**Computed Poisson's ratio and transverse speed of sound for crystals that contain cobalt**

Calculated values of Poisson's ratio and transverse speed of sound for 10 crystals that contain cobalt are collected in the table. The calculations used PET-OMat-S in UPET 0.3.1.

```json
[
  {"crystal": "CoRu", "structure": "Cm", "Poisson's ratio": 0.22, "transverse speed of sound (km/s)": 3.525},
  {"crystal": "In3CoCu", "structure": "P3m1", "Poisson's ratio": 0.30, "transverse speed of sound (km/s)": 2.150},
  {"crystal": "Mn3Fe8Co", "structure": "R32", "Poisson's ratio": 0.21, "transverse speed of sound (km/s)": 3.717},
  {"crystal": "ThCoSn", "structure": "P-62m", "Poisson's ratio": 0.31, "transverse speed of sound (km/s)": 2.128},
  {"crystal": "CoNiCu2", "structure": "P4mm", "Poisson's ratio": 0.32, "transverse speed of sound (km/s)": 2.781},
  {"crystal": "TiMn2Co4Sb", "structure": "P4/nmm", "Poisson's ratio": 0.27, "transverse speed of sound (km/s)": 3.140},
  {"crystal": "TiAl4CoNi2", "structure": "Pm", "Poisson's ratio": 0.35, "transverse speed of sound (km/s)": 2.684},
  {"crystal": "CoPb2", "structure": "I4/mcm", "Poisson's ratio": 0.30, "transverse speed of sound (km/s)": 1.369},
  {"crystal": "Al8CoPtRh4Ru2", "structure": "I4mm", "Poisson's ratio": 0.27, "transverse speed of sound (km/s)": 3.447},
  {"crystal": "CoPt2Si6", "structure": "Immm", "Poisson's ratio": 0.41, "transverse speed of sound (km/s)": 2.026}
]
```

At the top of the range, CoPt2Si6 reaches a Poisson's ratio of 0.41. At the bottom stands Mn3Fe8Co with 0.21. The Poisson's ratio and the transverse speed of sound tend to move in opposite directions: a crystal whose Poisson's ratio is higher usually has a lower transverse speed of sound. Compare TiAl4CoNi2 with CoPb2: TiAl4CoNi2 has the higher Poisson's ratio, 0.35 against 0.30, and still its transverse speed of sound (2.684 km/s) is higher than that of CoPb2 (1.369 km/s).